### Elastic constant C33 and transverse speed of sound of crystals of space group P3m1

Elastic constant C33 and transverse speed of sound of 20 crystals of space group P3m1, from LDA calculations in GPAW 26.7.0.

| crystal | C33 (GPa) | transverse speed of sound (km/s) |
|---|---|---|
| MgHg2Te3 | 67.2 | 1.41 |
| Cd2TeSe | 85.3 | 1.60 |
| MgZnSe2 | 105.4 | 2.15 |
| AlIn2SbAs2 | 112.8 | 2.26 |
| Al2BiAs | 115.6 | 2.29 |
| ZnHgSe2 | 116.8 | 1.67 |
| MgZnSeS | 120.2 | 2.43 |
| ZnHgSeS | 132.4 | 1.77 |
| AlTlAsP | 136.8 | 2.31 |
| AlGaSbAs | 136.9 | 2.71 |
| Al3SbP2 | 149.4 | 3.51 |
| Al3As2P | 155.6 | 3.59 |
| Al3AsP2 | 163.7 | 3.95 |
| Si5Sn | 172.0 | 3.72 |
| GaAlP2 | 187.7 | 3.85 |
| AlGaBAs3 | 207.7 | 3.30 |
| GaB2SbAs2 | 244.2 | 3.59 |
| Al2PN | 262.3 | 4.56 |
| GaBP2 | 325.0 | 4.61 |
| B2PN | 692.0 | 7.79 |

Of all entries, B2PN has the highest transverse speed of sound and MgHg2Te3 the lowest transverse speed of sound, with 7.79 km/s and 1.41 km/s. Where transverse speed of sound is higher, elastic constant C33 is mostly higher as well. Al3AsP2 and GaB2SbAs2 go against this. Al3AsP2 has the higher transverse speed of sound (3.95 km/s against 3.59 km/s) but a lower elastic constant C33 (163.7 GPa against 244.2 GPa). For the 4 crystals that contain boron, the mean transverse speed of sound is 4.82 km/s, compared with 2.74 km/s for the rest.